Crystals that contain niobium: calculated heat capacity at 300 K and volume per atom

For 7 crystals that contain niobium, heat capacity at 300 K and volume per atom were computed using PET-OMAD-S in UPET 0.3.1, and the results are collected below.

```
crystal   structure  isobaric heat capacity at 300 K (J/(K·mol of atoms))  volume per atom (Å³)
NbV2B6         R-3m                                                    16                 8.210
Hf3NbC4       Pm-3m                                                    19                11.885
TiTaNb2     Heusler                                                    24                17.236
NbSiC2        P-4m2                                                    17                12.169
NbAlRu2     Heusler                                                    23                14.348
ZrNb3C4       Pm-3m                                                    19                11.394
NbIr3    Cu3Au type                                                    24                14.643
```

A larger volume per atom tends to come with a higher heat capacity at 300 K in this set. Compare NbSiC2 with ZrNb3C4. The volume per atom of NbSiC2 is 12.169 Å³, that of ZrNb3C4 11.394 Å³, and yet the heat capacity at 300 K of NbSiC2 (17 J/(K·mol of atoms)) is lower than that of ZrNb3C4 (19 J/(K·mol of atoms)). Splitting the table, the 3 crystals that contain carbon give a mean heat capacity at 300 K of 18 J/(K·mol of atoms), and the remaining ones 22 J/(K·mol of atoms).